Calculated density, mean nearest-neighbour distance and formation energy of 10 crystals of space group C2/m that contain nitrogen (rev-vdW-DF2, VASP). The mean atomic mass column comes from the formula alone.

| crystal | mean atomic mass (u) | density (g/cm³) | mean nearest-neighbour distance (Å) | formation energy (eV/atom) |
|---|---|---|---|---|
| NiH12N6O4 | 10 | 1.956 | 1.1357 | -0.42 |
| CoC2S2N2 | 25 | 2.818 | 1.4061 | 0.11 |
| FeC2S2N2 | 25 | 2.531 | 1.4235 | 0.14 |
| GaB3N4 | 20 | 3.270 | 1.5145 | -0.76 |
| B3SbN4 | 26 | 3.945 | 1.5376 | -0.66 |
| B2PN | 17 | 2.267 | 1.5620 | -0.29 |
| B3AsN2 | 23 | 3.789 | 1.5803 | -0.50 |
| InBN2 | 38 | 5.704 | 1.6262 | -0.08 |
| BSbN2 | 40 | 5.465 | 1.7182 | -0.15 |
| AlP2N3 | 22 | 2.960 | 1.7188 | -0.26 |

In most cases a crystal with a higher mean atomic mass also has a higher density. FeC2S2N2 is an exception: its mean atomic mass is higher than that of GaB3N4 (25 u against 20 u), yet its density is lower (2.531 g/cm³ against 3.270 g/cm³). FeC2S2N2 has heavier atoms yet is less dense than GaB3N4, because they take up more room: 16.12 Å³ per atom against 10.04 Å³. At 5.704 g/cm³, the density of InBN2 is the highest density in the table. At 1.956 g/cm³, that of NiH12N6O4 is the lowest density. The mean density is 4.073 g/cm³ among the 6 crystals that contain boron and 2.566 g/cm³ among the others.